## The density and lattice parameter a of crystals of space group P4mm that contain tellurium

For this report I calculated the density and lattice parameter a of 7 crystals of space group P4mm that contain tellurium, using PET-OMAD-S in UPET 0.3.1, and the results are gathered in the table below. The mean atomic mass in the table is not a calculated result, as it follows directly from the chemical formula.

| crystal | density (g/cm³) | a (Å) | mean atomic mass (u) |
|---|---|---|---|
| GaTlTeSe | 8.040 | 3.41 | 120.17 |
| Cu3Te2 | 7.859 | 3.97 | 89.17 |
| Li2Cu2TeSe | 5.650 | 4.02 | 57.92 |
| K2Cu2TeSe | 4.714 | 4.36 | 68.64 |
| CrTeO6 | 4.220 | 5.23 | 34.45 |
| MoTeO6 | 4.637 | 5.40 | 39.94 |
| WTeO6 | 5.925 | 5.42 | 50.93 |

The lattice parameter a is largest for WTeO6, at 5.42 Å, and smallest for GaTlTeSe, at 3.41 Å. Crystals whose lattice parameter a is larger mostly turn out to have a lower mean atomic mass. One exception concerns WTeO6 and CrTeO6. The lattice parameter a is larger for WTeO6 (5.42 Å) than for CrTeO6 (5.23 Å), while the mean atomic mass of WTeO6, at 50.93 u, is higher than that of CrTeO6, at 34.45 u. Taking the 3 crystals that contain oxygen on their own gives a mean lattice parameter a of 5.35 Å, while the rest of the table averages 3.94 Å.

The calculations say nothing about whether all these crystals can be made, and a number of them exist only on paper.